The band gap, mean nearest-neighbour distance and density of crystals of space group R-3m

We calculated the band gap, mean nearest-neighbour distance and density of 11 crystals of space group R-3m. The calculations used PBE+D3(BJ) and were run in VASP. The calculations do not give the mean atomic mass. It is derived from the formula of each crystal.

```
crystal    band gap (eV)  mean atomic mass (u)  mean nearest-neighbour distance (Å)  density (g/cm³)
MgF2               6.702                 20.77                                 2.02            3.024
ZrNCl              1.760                 46.89                                 2.34            4.533
Bi2SO2             1.298                 96.40                                 2.43            8.256
Bi2SeO2            1.148                105.79                                 2.46            8.694
Bi2TeO2            0.000                115.51                                 2.50            8.907
CdPtBr6            1.012                 98.36                                 2.54            4.782
CaSi2              0.000                 32.08                                 2.61            2.460
Sb2TeS2            0.700                 87.05                                 2.77            5.532
As8Te9             0.000                102.81                                 2.83            6.537
In2Bi2Te3          0.000                147.20                                 3.00            7.822
Ba2P               0.000                101.88                                 3.15            3.551
```

In general, a larger band gap goes with a smaller mean nearest-neighbour distance. Compare Sb2TeS2 with Bi2TeO2. The band gap is 0.700 eV for Sb2TeS2 and 0.000 eV for Bi2TeO2. The mean nearest-neighbour distance is 2.77 Å for Sb2TeS2 and 2.50 Å for Bi2TeO2, so it is larger for the crystal with the larger band gap. Consider the series Bi2SO2 1.298 eV, Bi2SeO2 1.148 eV, Bi2TeO2 0.000 eV. One element moves down its group, and the band gap goes down each time.